**Table of ionisation energy, electron affinity and band gap for films with (100) faces**

In this experiment the ionisation energy, electron affinity and band gap of 9 films with (100) faces were computed with LDA, and VASP was used for all runs. The table collects the results. The geometries come from a prior relaxation with r2SCAN, a method other than the one used for the properties.

\begin{tabular}{lrrrrr}
\hline
crystal & crystal structure & film & ionisation energy (eV) & electron affinity (eV) & band gap (eV) \\
\hline
Si3Sn(100) & P2/m & 22.8 Å, H-capped & 4.424 & 4.199 & 0.2 \\
In2CuAsSe2(100) & I-4m2 & 4.2 Å & 5.026 & 4.556 & 0.5 \\
SiGe3(100) & C2/m & 19.5 Å, H-capped & 4.467 & 3.939 & 0.5 \\
Sn3TeSe2(100) & Immm & 4.4 Å & 4.678 & 3.987 & 0.7 \\
Ag2S3(100) & Fdd2 & 15.0 Å & 5.518 & 4.674 & 0.8 \\
ScIn2N3(100) & Cmc2\_1 & 16.0 Å & 5.758 & 4.619 & 1.1 \\
MgSb2O6(100) & P4\_2/mnm & 4.7 Å & 8.366 & 6.589 & 1.8 \\
TiGeO4(100) & P-42\_1m & 9.1 Å & 8.150 & 6.213 & 1.9 \\
GeSiC2(100) & P-4m2 & 7.9 Å, H-capped & 4.873 & 2.825 & 2.0 \\
\hline
\end{tabular}

As a rule, where the band gap is larger, the ionisation energy is higher too. The tendency does not hold for GeSiC2(100) compared with ScIn2N3(100). With 2.0 eV its band gap is larger than the 1.1 eV of ScIn2N3(100), while its ionisation energy of 4.873 eV is lower than 5.758 eV. In the band gap column, the top value is found for GeSiC2(100) and the bottom value for Si3Sn(100), 2.0 eV and 0.2 eV respectively.